# Data on crystals of four elements: minimum direct gaps

The following data cover 14 crystals of four elements. Their minimum direct gaps were calculated with N12-SX, using VASP 6.6.1. Before these calculations, the crystal structures were relaxed with r2SCAN. The column of mean atomic mass follows directly from each formula rather than from the calculations.

```
crystal            mean atomic mass (u)  minimum direct gap (eV)
GaCu2BS4 (I-42m)                     42                    1.921
In2BAsP2 (Cm)                        63                    1.051
CaAlSbO (P6_3mc)                     51                    2.184
CaAlPO (P6_3mc)                      29                    4.063
BeAg2SnSe4 (I-4)                     82                    1.366
Zn2SiSnO6 (R3)                       37                    4.259
GaIn2AsP2 (Cm)                       73                    1.353
CaAlAsO (P6_3mc)                     39                    3.514
ScGaCu2S4 (I-42m)                    46                    2.353
AlIn2AsP2 (Cm)                       66                    1.883
AlGaCu2S4 (I-42m)                    44                    2.271
TaNbIn2O8 (P2)                       53                    5.307
CaAlBiO (P6_3mc)                     73                    1.600
GaTlCu2S4 (I-42m)                    66                    0.606
```

There is a general tendency for a larger minimum direct gap to be accompanied by a lower mean atomic mass. One departure from the tendency involves TaNbIn2O8 and GaCu2BS4. Although TaNbIn2O8 has the larger minimum direct gap of the two, at 5.307 eV against 1.921 eV, its mean atomic mass of 53 u is higher than the 42 u of GaCu2BS4. Another exception is found for BeAg2SnSe4 and GaTlCu2S4. Of the two, BeAg2SnSe4 has the larger minimum direct gap, at 1.366 eV against 0.606 eV, but its mean atomic mass (82 u) is higher than that of GaTlCu2S4 (66 u). Replacing one element by the next in its group lowers the minimum direct gap each time: CaAlPO 4.063 eV, CaAlAsO 3.514 eV, CaAlSbO 2.184 eV, CaAlBiO 1.600 eV. Averaged over the 6 crystals that contain oxygen, the minimum direct gap is 3.488 eV. For the others the mean is 1.601 eV.